### Values of lattice parameter a and effective hole mass in crystals with the rutile structure

For 8 crystals with the rutile structure I have put together the lattice parameter a and effective hole mass below. None of these numbers are measured. They come from PBE calculations run in CP2K 2026.2.

```
crystal  a (Å)  hole mass (mₑ)
CaF2      5.25           4.870
CoF2      4.74           4.643
CaCl2     6.45           2.286
MnF2      4.92           2.060
HfO2      4.83           1.902
CdCl2     6.37           1.877
PbCl2     6.80           1.661
GeO2      4.51           1.406
```

If you sort the crystals by effective hole mass, the lattice parameter a jumps around without any clear trend. Although HfO2 and CdCl2 hardly differ in effective hole mass (1.902 mₑ, 1.877 mₑ), they differ clearly in lattice parameter a (4.83 Å, 6.37 Å). Averaged over the 3 crystals that contain chlorine, the lattice parameter a is 6.54 Å. For the remaining crystals the mean is 4.85 Å. PbCl2 has the largest lattice parameter a in the table, at 6.80 Å. The smallest lattice parameter a belongs to GeO2, at 4.51 Å.